Calculated maximum shift of a host atom, outward shift of the neighbours and defect formation energy for point defects in crystals that contain niobium

For 16 point defects in crystals that contain niobium, the maximum shift of a host atom, outward shift of the neighbours and defect formation energy given here were computed with PET-MAD-S 1.6, using UPET 0.3.1.

```
crystal,crystal structure,defect,max. shift of a host atom (Å),mean outward shift of neighbours (Å),defect formation energy (eV)
Hf2NbMoN4,P-6m2,"N vacancy (next to 3 Hf and 3 Nb), cell of 31 atoms",0.05,-0.01,2.876
Zr3NbC4,R-3m,"Zr-on-Nb antisite, cell of 32 atoms",0.04,0.04,-0.693
NbW2Mo2C5,P3m1,"C vacancy (next to 6 Mo), cell of 39 atoms",0.05,0.03,1.806
Nb3CN2,Amm2,"N-on-C antisite, cell of 30 atoms",0.02,0.01,-1.950
NbWB4,P-6m2,"B vacancy (site 2 of 6), cell of 47 atoms",0.07,0.07,2.920
TiNb3Al2C2,P3m1,"Al vacancy (next to 6 Al and 6 Nb), cell of 31 atoms",0.04,0.00,3.088
HfTi2NbSi8,Pm,"Si vacancy (site 1 of 8), cell of 23 atoms",0.30,-0.06,0.595
Ta2NbIr,Heusler,"Ir-on-Nb antisite, cell of 32 atoms",0.02,-0.01,-0.449
Nb3Sn,Pm-3n,"Sn vacancy, cell of 31 atoms",0.07,-0.07,4.311
HfNb3N4,Imm2,"Nb-on-Hf antisite, cell of 32 atoms",0.02,-0.01,1.289
Nb2W,P-3m1,"W-on-Nb antisite, +1% biaxial strain in the (0001) plane, cell of 27 atoms",0.04,-0.03,-0.139
TiNbAlC,P-6m2,"Al-on-C antisite, +0.5% biaxial strain in the (0001) plane, cell of 32 atoms",0.30,0.20,6.503
Nb2Mo2Si5Ge3,Amm2,"Si vacancy (next to 1 Ge, 3 Mo, 2 Nb and 4 Si), cell of 35 atoms",0.11,0.00,2.426
NbPd2MoSi2,Pmn2_1,"Si vacancy (next to 2 Mo, 3 Nb and 4 Pd), cell of 23 atoms",0.17,-0.04,2.395
NbN,WC type,"N vacancy, cell of 35 atoms",0.02,0.00,3.475
Ti2NbN3,I4/mmm,"N vacancy (next to 4 Nb and 2 Ti), cell of 29 atoms",0.08,-0.05,1.204
```

At 0.20 Å, the outward shift of the neighbours of the Al-on-C antisite in TiNbAlC is the largest listed, whereas that of the Sn vacancy in Nb3Sn, at -0.07 Å, is the smallest. No consistent pattern links the outward shift of the neighbours to the maximum shift of a host atom among these crystals. Taking only the 5 crystals that contain carbon, the outward shift of the neighbours averages 0.06 Å, whereas the others average -0.02 Å.